Below are 14 films that contain silver with their surface energy, work function and mean nearest-neighbour distance. The values come from calculations with PBEsol, run in VASP 6.6.1.

```
crystal,crystal structure,film,surface energy (J/m²),work function (eV),mean nearest-neighbour distance (Å)
SrAg4Sb2(10-10),R-3m,6.8 Å,0.917,4.3,2.81
Ag2W3(010),Fmmm,4.4 Å,2.145,4.5,2.62
ZrAg(001),P4/nmm,13.1 Å,2.486,4.1,2.86
AgBiS2(11-20),R-3m,6.0 Å,0.662,4.5,2.64
AgAuSn(100),I4mm,3.7 Å,0.789,4.2,2.76
InCuAg2(11-20),P3m1,7.4 Å,0.694,4.2,2.64
InAg2Au(11-20),P3m1,9.0 Å,0.731,4.3,2.78
AlCuAg(11-20),P3m1,7.0 Å,1.210,4.3,2.53
AgSe(110),zinc blende,6.2 Å,0.398,5.7,2.49
AgAu2(010),Immm,8.2 Å,1.172,4.9,2.84
CuAg2Sn(100),Pmmn,6.9 Å,0.851,4.6,2.80
BaAgBi(11-20),P6_3/mmc,7.4 Å,0.709,3.6,3.00
InAg(11-20),WC type,6.4 Å,0.609,4.0,2.78
Ag3Au(11-20),R-3m,5.8 Å,1.210,4.5,2.77
```

In this table, the mean nearest-neighbour distance does not clearly track the surface energy. The surface energy is highest for ZrAg(001) (2.486 J/m²) and lowest for AgSe(110) (0.398 J/m²).